# Table of effective electron mass and volume per atom for crystals of four elements

Calculated with PBE+D4 in CP2K, the effective electron mass and volume per atom of 11 crystals of four elements are set out below.

| crystal | electron mass (mₑ) | volume per atom (Å³) |
|---|---|---|
| Sr2SeSO2 (Cc) | 0.7 | 21.71 |
| SrZnPF (P4/nmm) | 0.2 | 18.16 |
| MgZn2Se2S (I-4m2) | 0.1 | 22.89 |
| K4LiGaF8 (C2/m) | 0.8 | 15.60 |
| Cd10Te8SeS (Pm) | 0.1 | 33.28 |
| Ga4TeSeS2 (R3m) | 0.1 | 23.96 |
| Na4SrTe2F2 (P4/mmm) | 0.4 | 31.13 |
| LiPH2O2 (C2/m) | 1.0 | 12.44 |
| ZnCd3Te2S2 (Cmm2) | 0.1 | 28.25 |
| SrZnNF (P4/nmm) | 0.3 | 14.43 |
| MgZn3CdS5 (R3m) | 0.2 | 21.14 |

At 33.28 Å³, the volume per atom of Cd10Te8SeS is the largest in the table. The volume per atom of LiPH2O2, at 12.44 Å³, is the smallest. The effective electron masses and volumes per atom broadly run in opposite directions: crystals with a larger effective electron mass mostly show a smaller volume per atom. The tendency does not hold for Na4SrTe2F2 and MgZn2Se2S. Here the crystal with the larger effective electron mass, Na4SrTe2F2 (0.4 mₑ against 0.1 mₑ), has the larger volume per atom (31.13 Å³ against 22.89 Å³). The 4 crystals that contain tellurium have a mean volume per atom of 29.16 Å³, against 18.05 Å³ for the rest.